Calculations with PET-OMat-S in UPET 0.3.1 gave minimum optical phonon frequency, Young's modulus and formation energy for 8 crystals of space group Pmn2_1 that contain germanium. The results are listed below.

```
crystal     min. optical phonon at Γ (cm⁻¹)  Young's modulus (GPa)  formation energy (eV/atom)
HfTaSiGe                                 71                 150.79                      -0.300
TiNiSiGe                                 73                 127.77                      -0.398
TiTaSiGe                                 76                 138.12                      -0.330
NiPdGe                                   54                  65.83                      -0.356
ZrTaSiGe                                 59                  94.63                      -0.356
Ti2NiIrGe2                               70                 186.63                      -0.682
Rh2SiGe                                 110                 203.00                      -0.658
PdRuSiGe                                 93                 208.15                      -0.458
```

Crystals with a higher minimum optical phonon frequency mostly have a higher Young's modulus as well. TiNiSiGe and Ti2NiIrGe2 break the trend. The minimum optical phonon frequency is higher for TiNiSiGe (73 cm⁻¹) than for Ti2NiIrGe2 (70 cm⁻¹). The Young's modulus is lower for TiNiSiGe (127.77 GPa) than for Ti2NiIrGe2 (186.63 GPa). Going down the group, the Young's modulus changes direction: TiTaSiGe 138.12 GPa, ZrTaSiGe 94.63 GPa, HfTaSiGe 150.79 GPa. The Young's modulus is highest for PdRuSiGe (208.15 GPa) and lowest for NiPdGe (65.83 GPa).